### Maximum gap near the Fermi level and maximum atomic spin moment of point defects in crystals that contain magnesium

All values of maximum gap near the Fermi level and maximum atomic spin moment in this table come from HSE06@PBE calculations performed with GPAW 26.7.0 on 13 point defects in crystals that contain magnesium. Structural relaxation had been carried out separately with PBEsol, prior to the calculations reported here.

| crystal | crystal structure | defect | max. gap near the Fermi level (eV) | max. spin moment of an atom (μB) |
|---|---|---|---|---|
| Ba2MgB2O6 | R-3m | 25% Si | 2.0 | 0.196 |
| MgGeN2 | P3m1 | Mg vacancy, cell of 35 atoms | 1.2 | 0.205 |
| MgSiO3 | C2/m | 25% Sb | 1.5 | 0.228 |
| Mg3H3N | Pm-3m | H vacancy, cell of 55 atoms | 2.0 | 0.019 |
| MgZnSi2N4 | P2_1 | N vacancy (site 4 of 4), cell of 31 atoms | 2.0 | 0.142 |
| Mg2SiGeO6 | Cm | F interstitial, cell of 31 atoms | 3.8 | 0.191 |
| MgZnO2 | C2/m | Ag-doped, cell of 36 atoms | 1.7 | 0.370 |
| MgZnAl4O8 | F-43m | 3.12% N | 3.4 | 0.240 |
| MgZnGe2O6 | R3 | Zn-on-Ge antisite (site 2 of 2), cell of 40 atoms | 3.7 | 0.191 |
| Mg3B2O6 | Pnnm | H interstitial, cell of 45 atoms | 3.6 | 0.083 |
| RbMgHBr2 | Pmmm | Br vacancy, cell of 29 atoms | 3.3 | 0.025 |
| MgSiN2 | Pna2_1 | Sb-doped, cell of 32 atoms | 2.6 | 0.138 |
| MgF2 | rutile | 25% O, −2.4% biaxial strain in the (001) plane | 4.0 | 0.508 |

Among these crystals, MgF2 with 25% O has the largest maximum atomic spin moment, 0.508 μB, and the H vacancy in Mg3H3N the smallest maximum atomic spin moment, 0.019 μB. For these entries, knowing the maximum atomic spin moment does not allow the maximum gap near the Fermi level to be judged in any clear way.